# Computed lattice parameter b and volume per atom for crystals of space group Pbam

Here we summarize PET-OMAD-S calculations in UPET of the lattice parameter b and volume per atom for 11 crystals of space group Pbam.

| crystal | b (Å) | volume per atom (Å³) |
|---|---|---|
| Ca5Ga2As6 | 13.040 | 23.22 |
| Nb2O5 | 11.959 | 17.53 |
| Ta2O5 | 11.884 | 17.65 |
| V2O5 | 11.850 | 13.96 |
| Ba2PbO4 | 10.604 | 17.74 |
| Sr2HfO4 | 10.168 | 14.53 |
| Cd2PbO4 | 9.949 | 13.42 |
| Cd2SnO4 | 9.912 | 12.69 |
| Ca2PbO4 | 9.726 | 13.68 |
| Sc2Pt3Si2 | 8.665 | 15.75 |
| Al4Bi2O9 | 8.155 | 11.92 |

There is a tendency for the volume per atom and the lattice parameter b to rise together, so a larger volume per atom usually comes with a larger lattice parameter b. The trend does not hold for Sc2Pt3Si2 and Cd2PbO4. With 15.75 Å³ against 13.42 Å³, Sc2Pt3Si2 has the larger volume per atom, and still its lattice parameter b, at 8.665 Å, is smaller than that of Cd2PbO4, at 9.949 Å. A second exception is Ba2PbO4 against Nb2O5: Ba2PbO4 has the larger volume per atom (17.74 Å³ against 17.53 Å³), yet its lattice parameter b of 10.604 Å is smaller than the 11.959 Å of Nb2O5. In this table, Ca5Ga2As6 has the largest lattice parameter b, at 13.040 Å, and Al4Bi2O9 the smallest, at 8.155 Å.